### Crystals of space group Immm: volume per atom, density and density of states near the Fermi level

This brief collects calculated values of volume per atom, density and density of states near the Fermi level for 14 crystals of space group Immm. All calculations were done with r2SCAN in the unnamed plane-wave code.

```
crystal   volume per atom (Å³)  density (g/cm³)  DOS within 0.2 eV of the Fermi level (states/eV per atom)
HfTi2C3                   11.0            7.829                                                        0.1
Co2MoB4                    8.1            7.526                                                        0.3
AlRu3                     13.5           10.171                                                        0.9
TaNb2C3                   11.2            9.947                                                        0.3
NiCu2                     11.0            9.323                                                        0.5
Ti2TaC3                   10.5            8.257                                                        0.3
Zr2NbO6                   10.7            6.374                                                        0.7
HfNbSi2                   16.6            8.208                                                        0.4
TaNb2N3                   10.7           10.531                                                        0.4
Li3RuC4                   10.5            3.369                                                        0.3
LiSi                      19.2            1.514                                                        0.2
Nb2CoSi2                  14.0            7.127                                                        0.6
WMo3                      15.7           12.467                                                        0.5
CoNi2Si6                  12.7            5.008                                                        0.1
```

In this table, the density of states near the Fermi level and the volume per atom show no clear relation to each other.